### Density, effective electron mass, volume per atom and band gap across crystals that contain zirconium

For 6 crystals that contain zirconium I calculated the density, effective electron mass, volume per atom and band gap with PBE, using Quantum ESPRESSO, and collected the results in the table below.

```
crystal     structure  density (g/cm³)  electron mass (mₑ)  volume per atom (Å³)  band gap (eV)
SrZrAl2O6      P4/mmm              5.3               0.637                  10.3          1.737
ZrHf2MoO8        Amm2              8.5               1.160                  11.0          0.782
ZrTiGe2O6       Fm-3m              4.9               0.286                  12.8          1.641
BaZr2PbO6      P4/mmm              6.9               0.924                  14.9          3.256
Ba2Zr2N3F3      P-4m2              5.7               0.537                  16.2          1.759
Zr2HfTiO8          Cm              5.4               1.040                  13.7          2.893
```

If you sort by band gap, BaZr2PbO6 comes out on top with 3.256 eV and ZrHf2MoO8 at the bottom with 0.782 eV. Volume per atom and band gap broadly move in the same direction in this set: a larger volume per atom tends to come with a larger band gap. For ZrHf2MoO8 and SrZrAl2O6, the volume per atom is 11.0 Å³ and 10.3 Å³, and the band gap is 0.782 eV and 1.737 eV. Here the crystal with the larger volume per atom has the smaller band gap, against the tendency. Bear in mind that some of these crystals exist only on paper, and calculations of this kind cannot tell whether all of them can be made.